Maximum zone-centre phonon frequency without LO shift, minimum optical phonon frequency, formation energy and band gap for crystals that contain selenium

We calculated the maximum zone-centre phonon frequency without LO shift, minimum optical phonon frequency, formation energy and band gap of 8 crystals that contain selenium with RPBE, using SIESTA, and the results are listed below.

| crystal | max. phonon at Γ, no LO shift (cm⁻¹) | min. optical phonon at Γ (cm⁻¹) | formation energy (eV/atom) | band gap (eV) |
|---|---|---|---|---|
| GaInSe2 (P4/mmm) | 134.59 | 49.02 | −0.395 | 0.00 |
| ZnHgTeSe (R3m) | 186.68 | 18.63 | −0.427 | 0.00 |
| Mg2ZnCdSe4 (P4mm) | 221.03 | −72.02 | −0.838 | 0.37 |
| Mg2PbSe3 (P-3m1) | 294.80 | 56.43 | −1.034 | 1.25 |
| MgCd3Se2S2 (P3m1) | 297.61 | 30.89 | −0.835 | 1.22 |
| Mg2HgSe3 (P-3m1) | 304.69 | −36.23 | −0.934 | 0.32 |
| Mg2GeSe3 (P-3m1) | 306.14 | 39.28 | −0.915 | 1.15 |
| Mg2CdSe3 (P-3m1) | 308.92 | 53.31 | −1.010 | 1.01 |

On the whole, a higher maximum zone-centre phonon frequency without LO shift goes with a lower formation energy in this table. Expect some exceptions. Not every pair follows this. For Mg2GeSe3 the maximum zone-centre phonon frequency without LO shift is 306.14 cm⁻¹ and the formation energy is −0.915 eV/atom. For Mg2PbSe3 they are 294.80 cm⁻¹ and −1.034 eV/atom. So the higher maximum zone-centre phonon frequency without LO shift here comes with the higher formation energy. The formation energy ranges from −1.034 eV/atom for Mg2PbSe3 up to −0.395 eV/atom for GaInSe2. A word on reading the table: frequencies listed as negative are really imaginary. Their presence tells us that this form of the structure is not stable.